**Calculated density, volume per atom and density of states near the Fermi level of crystals of three elements**

The following table gives calculated values for 13 crystals of three elements: the density, volume per atom and density of states near the Fermi level, obtained with rev-vdW-DF2 in VASP.

| crystal | structure | density (g/cm³) | volume per atom (Å³) | DOS within 0.2 eV of the Fermi level (states/eV per atom) |
|---|---|---|---|---|
| Al2SbI | P-6m2 | 3.78 | 33.2 | 0.40 |
| PtH2O2 | P-3m1 | 8.58 | 8.9 | 0.36 |
| CrPtTe4 | P2/m | 8.23 | 25.5 | 0.38 |
| Hf2TiTe6 | C2/m | 7.51 | 28.8 | 0.36 |
| Sb2AsS2 | C2/m | 5.24 | 24.2 | 0.02 |
| TaPt2Te6 | C2/m | 9.25 | 26.7 | 0.52 |
| TiSnTe4 | P3m1 | 6.28 | 29.8 | 0.60 |
| HfSnSe4 | P2/m | 6.56 | 25.9 | 0.28 |
| VPtS4 | P-3m1 | 5.73 | 18.1 | 0.35 |
| GaCI | P-3m1 | 5.80 | 19.9 | 0.31 |
| Mn2AsP2 | P6_3/mmc | 6.35 | 12.9 | 0.73 |
| PtWS4 | P-3m1 | 7.57 | 18.5 | 0.19 |
| NbTeS | P-6m2 | 6.22 | 22.5 | 1.20 |

Of the crystals in the table, TaPt2Te6 has the highest density (9.25 g/cm³) and Al2SbI has the lowest density (3.78 g/cm³). Comparing the volume per atom with the density, no clear pattern appears in these data. We use the relation density = mean atomic mass / volume per atom. For masses in u and volumes in Å³, the result is multiplied by 1.6605 to obtain g/cm³. A mean density of 7.87 g/cm³ is found for the 5 crystals that contain platinum, against 5.97 g/cm³ for the remaining ones.